**Data: formation energy, volume per atom and effective electron mass of crystals that contain phosphorus**

Below are formation energy, volume per atom and effective electron mass for 8 crystals that contain phosphorus. The values were computed with r2SCAN, using VASP. Unlike the other values, the mean atomic mass is not computed. It is derived from the formula.

| crystal | structure | mean atomic mass (u) | formation energy (eV/atom) | volume per atom (Å³) | electron mass (mₑ) |
|---|---|---|---|---|---|
| AlB4P4N | R3m | 21 | -0.65 | 11.577 | 0.4 |
| Al5P4N | Imm2 | 27 | -0.79 | 18.014 | 0.4 |
| AlGa4P4N | R3m | 44 | -0.49 | 18.215 | 0.2 |
| K2Mg2SbP | P4mm | 47 | -0.74 | 28.372 | 0.2 |
| Al7Sb2As2P3 | R3m | 48 | -0.51 | 23.561 | 0.3 |
| Ga2In4As3P3 | Cm | 76 | -0.40 | 25.092 | 0.1 |
| In4AsP3 | Cm | 78 | -0.37 | 26.399 | 0.1 |
| Cd2As3P | C2 | 80 | -0.15 | 24.649 | 0.2 |

Volume per atom and effective electron mass tend to move in opposite directions: where volume per atom is larger, effective electron mass is mostly smaller. Against the tendency: volume per atom 28.372 Å³ for K2Mg2SbP and 25.092 Å³ for Ga2In4As3P3, effective electron mass 0.2 mₑ and 0.1 mₑ. The effective electron mass of K2Mg2SbP is thus larger despite its larger volume per atom. K2Mg2SbP has the largest volume per atom in the table (28.372 Å³), AlB4P4N the smallest (11.577 Å³).

Calculations of this kind do not determine which crystals can be made. Some of those listed exist only on paper.